Computed elastic constant C12, elastic constant C33, mean nearest-neighbour distance and density for crystals that contain germanium

This table holds elastic constant C12, elastic constant C33, mean nearest-neighbour distance and density for 16 crystals that contain germanium. The calculations used GFN1-xTB as implemented in tblite.

```json
[
  {"crystal": "GeSn9", "structure": "R3m", "C12 (GPa)": 46.24, "C33 (GPa)": 89, "mean nearest-neighbour distance (Å)": 2.75, "density (g/cm³)": 5.72},
  {"crystal": "Ge7Pb", "structure": "I-42m", "C12 (GPa)": 49.67, "C33 (GPa)": 94, "mean nearest-neighbour distance (Å)": 2.53, "density (g/cm³)": 5.69},
  {"crystal": "GeSn", "structure": "P3m1", "C12 (GPa)": 55.45, "C33 (GPa)": 98, "mean nearest-neighbour distance (Å)": 2.58, "density (g/cm³)": 5.57},
  {"crystal": "SiGe3", "structure": "P-4m2", "C12 (GPa)": 38.51, "C33 (GPa)": 108, "mean nearest-neighbour distance (Å)": 2.48, "density (g/cm³)": 4.31},
  {"crystal": "SiGe6Sn3", "structure": "R3m", "C12 (GPa)": 51.81, "C33 (GPa)": 114, "mean nearest-neighbour distance (Å)": 2.52, "density (g/cm³)": 5.15},
  {"crystal": "Si4Ge3Sn5", "structure": "P3m1", "C12 (GPa)": 42.55, "C33 (GPa)": 120, "mean nearest-neighbour distance (Å)": 2.52, "density (g/cm³)": 4.71},
  {"crystal": "Ge7Sn5", "structure": "P3", "C12 (GPa)": 51.51, "C33 (GPa)": 121, "mean nearest-neighbour distance (Å)": 2.54, "density (g/cm³)": 5.56},
  {"crystal": "Si2Ge2Sn", "structure": "R3m", "C12 (GPa)": 51.81, "C33 (GPa)": 124, "mean nearest-neighbour distance (Å)": 2.49, "density (g/cm³)": 4.31},
  {"crystal": "TaSi4Ge5", "structure": "I-4m2", "C12 (GPa)": 47.95, "C33 (GPa)": 124, "mean nearest-neighbour distance (Å)": 2.44, "density (g/cm³)": 4.79},
  {"crystal": "Si3Ge5Sn2", "structure": "R3m", "C12 (GPa)": 47.85, "C33 (GPa)": 126, "mean nearest-neighbour distance (Å)": 2.47, "density (g/cm³)": 4.53},
  {"crystal": "SiGe11", "structure": "P3m1", "C12 (GPa)": 50.82, "C33 (GPa)": 131, "mean nearest-neighbour distance (Å)": 2.50, "density (g/cm³)": 4.74},
  {"crystal": "Si3Ge3Sn2", "structure": "P3m1", "C12 (GPa)": 57.51, "C33 (GPa)": 132, "mean nearest-neighbour distance (Å)": 2.50, "density (g/cm³)": 4.46},
  {"crystal": "Si6Ge9Sn", "structure": "P3m1", "C12 (GPa)": 58.32, "C33 (GPa)": 140, "mean nearest-neighbour distance (Å)": 2.47, "density (g/cm³)": 4.11},
  {"crystal": "SiGe", "structure": "P6_3mc", "C12 (GPa)": 56.53, "C33 (GPa)": 149, "mean nearest-neighbour distance (Å)": 2.47, "density (g/cm³)": 3.61},
  {"crystal": "Si2Ge", "structure": "P3m1", "C12 (GPa)": 52.53, "C33 (GPa)": 150, "mean nearest-neighbour distance (Å)": 2.44, "density (g/cm³)": 3.14},
  {"crystal": "Si4GeC5", "structure": "P3m1", "C12 (GPa)": 116.64, "C33 (GPa)": 434, "mean nearest-neighbour distance (Å)": 1.94, "density (g/cm³)": 3.54}
]
```

Crystals with a higher elastic constant C33 mostly have a higher elastic constant C12 as well. Compare Si3Ge5Sn2 and GeSn. Si3Ge5Sn2 has a higher elastic constant C33 (126 GPa, against 98 GPa for GeSn), but a lower elastic constant C12 (47.85 GPa, against 55.45 GPa). The same holds for Si4Ge3Sn5 and Ge7Pb. Si4Ge3Sn5 has a higher elastic constant C33 than Ge7Pb (120 GPa and 94 GPa). Its elastic constant C12, however, is lower (42.55 GPa and 49.67 GPa). The highest elastic constant C12 is found for Si4GeC5 (116.64 GPa), the lowest elastic constant C12 for SiGe3 (38.51 GPa).